Results for crystals that contain bromine: band gaps

In VASP, we ran TPSS calculations on 11 crystals that contain bromine. The table holds the resulting band gaps. For the structure relaxation, PBEsol was used, which is not the method behind the values shown here. The column with the mean atomic mass was not calculated in the simulations but taken from the formula of each crystal.

| crystal | structure | band gap (eV) | mean atomic mass (u) |
|---|---|---|---|
| Ca2Si2P3Br3 | Cm | 0.00 | 46.9 |
| Cu2BrN | C2 | 0.00 | 55.3 |
| Ca2Si2As2PBr3 | Cm | 0.00 | 55.7 |
| CsRbGa2BrCl5 | Imm2 | 1.27 | 61.5 |
| In4BrCl3 | P4/mmm | 0.84 | 80.7 |
| K2PtBr4 | P4/mmm | 1.65 | 84.7 |
| K2PtI2Br2 | Cmmm | 1.27 | 98.1 |
| K2PtI3Br | Amm2 | 1.33 | 104.8 |
| Ba10As5Br4Cl | R-3m | 1.13 | 105.1 |
| Tl2BrCl | Imma | 2.10 | 131.0 |
| Tl2BrCl | Fd-3m | 2.20 | 131.0 |

In most cases, the crystals whose mean atomic mass is higher are also those whose band gap is larger. One exception is Ba10As5Br4Cl, whose mean atomic mass of 105.1 u is higher than the 84.7 u of K2PtBr4, whilst its band gap, 1.13 eV, is smaller than 1.65 eV.